Density and maximum atomic spin moment: values for crystals of space group P4/mmm

Calculations with LDA in SIESTA supplied the density and maximum atomic spin moment shown below for 6 crystals of space group P4/mmm. The mean atomic mass requires no calculation beyond the formula itself.

| crystal | density (g/cm³) | mean atomic mass (u) | max. spin moment of an atom (μB) |
|---|---|---|---|
| TiCrN2 | 6.1 | 31.97 | 2.0 |
| MgCo3O4 | 6.3 | 33.14 | 2.4 |
| Mn6GaSnC2 | 8.3 | 54.21 | 1.1 |
| MnFe2Co | 9.6 | 56.39 | 0.0 |
| ScCrGa2 | 6.5 | 59.10 | 2.3 |
| AuRh | 16.7 | 149.94 | 0.0 |

There is a general tendency for the density to be higher in crystals with a higher mean atomic mass. The tendency does not hold for ScCrGa2 and Mn6GaSnC2. With a mean atomic mass of 59.10 u, ScCrGa2 exceeds Mn6GaSnC2 (54.21 u), while its density of 6.5 g/cm³ is lower than the 8.3 g/cm³ of Mn6GaSnC2. Its atoms taking up more room (15.053 Å³ per atom against 10.782 Å³), ScCrGa2 is less dense than Mn6GaSnC2 in spite of being made of heavier atoms. Because density is mean atomic mass divided by volume per atom, the difference in volume decides the matter. No crystal in the table exceeds the density of AuRh, which is 16.7 g/cm³, and none falls below that of TiCrN2, which is 6.1 g/cm³.